**Survey of distance to the site's neighbours, density of states near the Fermi level and change in volume per atom in point defects in crystals that contain selenium**

Each row gives the calculated distance to the site's neighbours, density of states near the Fermi level and change in volume per atom for one of 11 point defects in crystals that contain selenium. The calculations used rev-vdW-DF2, run in VASP.

| crystal | crystal structure | defect | mean distance to neighbours (Å) | DOS within 0.4 eV of the Fermi level (states/eV per atom) | change in volume (%) |
|---|---|---|---|---|---|
| FeCuSe2 | P4/nmm | 25% Co | 2.47 | 0.892 | 0.10 |
| HfTeSe | P-6m2 | 25% Sb, −0.5% biaxial strain in the (0001) plane | 2.84 | 0.567 | 0.02 |
| HfReSe2S2 | P-6m2 | P-doped, +2.4% biaxial strain in the (0001) plane, cell of 24 atoms | 2.53 | 0.448 | -1.56 |
| TiMo3Te5Se3 | P3m1 | As-doped, cell of 36 atoms | 2.55 | 0.379 | -0.20 |
| ReW2MoSe8 | Pmm2 | Cl-doped, cell of 24 atoms | 2.50 | 0.369 | -1.27 |
| Pt3TeSe4S | Cm | Br-doped, cell of 27 atoms | 2.71 | 0.341 | 1.24 |
| CrPtSe4 | P-3m1 | Br-doped, cell of 24 atoms | 2.61 | 0.319 | 1.49 |
| Pt2SnSe6 | P-3m1 | 25% In | 2.75 | 0.319 | 1.83 |
| TaWSe4 | P-6m2 | I-doped, cell of 24 atoms | 2.83 | 0.264 | 1.89 |
| Cd2Sn2Se3S | Pm | 12.5% Ga | 2.90 | 0.174 | -0.41 |
| Cd3SeS2 | P-3m1 | 25% Bi | 3.16 | 0.149 | 6.81 |

No crystal in the table exceeds the density of states near the Fermi level of FeCuSe2 with 25% Co, which is 0.892 states/eV per atom. None falls below that of Cd3SeS2 with 25% Bi, which is 0.149 states/eV per atom. Where the distance to the site's neighbours is larger, the density of states near the Fermi level is mostly lower. The trend does not hold for HfTeSe with 25% Sb against Br-doped CrPtSe4. Although HfTeSe with 25% Sb has a larger distance to the site's neighbours, 2.84 Å compared with 2.61 Å, its density of states near the Fermi level of 0.567 states/eV per atom is higher than the 0.319 states/eV per atom of Br-doped CrPtSe4. HfTeSe with 25% Sb and I-doped TaWSe4 have nearly the same distance to the site's neighbours, 2.84 Å and 2.83 Å, but clearly different densities of states near the Fermi level, 0.567 states/eV per atom and 0.264 states/eV per atom.